## Crystals of space group P-3m1: calculated lattice parameter a, maximum zone-centre phonon frequency without LO shift and minimum optical phonon frequency

For 12 crystals of space group P-3m1, the table lists the lattice parameter a, maximum zone-centre phonon frequency without LO shift and minimum optical phonon frequency as computed with GFN1-xTB. I ran all calculations in tblite 0.8.0.

| crystal | a (Å) | max. phonon at Γ, no LO shift (cm⁻¹) | min. optical phonon at Γ (cm⁻¹) |
|---|---|---|---|
| Ge2Sn | 4.2418 | 273.78 | 35.59 |
| Ag3Br2Cl | 4.1111 | 184.05 | 47.15 |
| SiGe3 | 4.0549 | 322.15 | 46.87 |
| Si3Sn | 4.0523 | 456.15 | 34.89 |
| SiGe2 | 4.0482 | 328.22 | 54.56 |
| Ge3C | 3.7591 | 536.19 | 42.36 |
| Al3AsP2 | 3.6405 | 280.80 | 107.79 |
| WSeS | 3.2398 | 425.85 | 22.91 |
| W2SeS3 | 3.2194 | 447.43 | 15.33 |
| LiW3S6 | 3.1701 | 392.91 | 27.05 |
| Ti3CN2 | 2.9866 | 499.71 | 121.34 |
| V3WC4 | 2.8616 | 582.39 | 90.08 |

In general, the lattice parameter a is smaller where the maximum zone-centre phonon frequency without LO shift is higher, although the trend is not strict. An exception is found for Ge3C and LiW3S6: the maximum zone-centre phonon frequency without LO shift of Ge3C is higher (536.19 cm⁻¹ against 392.91 cm⁻¹), yet its lattice parameter a is larger (3.7591 Å against 3.1701 Å).

I find a similar maximum zone-centre phonon frequency without LO shift for Si3Sn and W2SeS3, 456.15 cm⁻¹ against 447.43 cm⁻¹, while the lattice parameter a separates them clearly, 4.0523 Å against 3.2194 Å. V3WC4 shows the highest maximum zone-centre phonon frequency without LO shift in the table, 582.39 cm⁻¹, while Ag3Br2Cl shows the lowest, 184.05 cm⁻¹. Averaged over the 3 crystals that contain carbon, the maximum zone-centre phonon frequency without LO shift is 539.43 cm⁻¹. The remaining crystals average 345.70 cm⁻¹.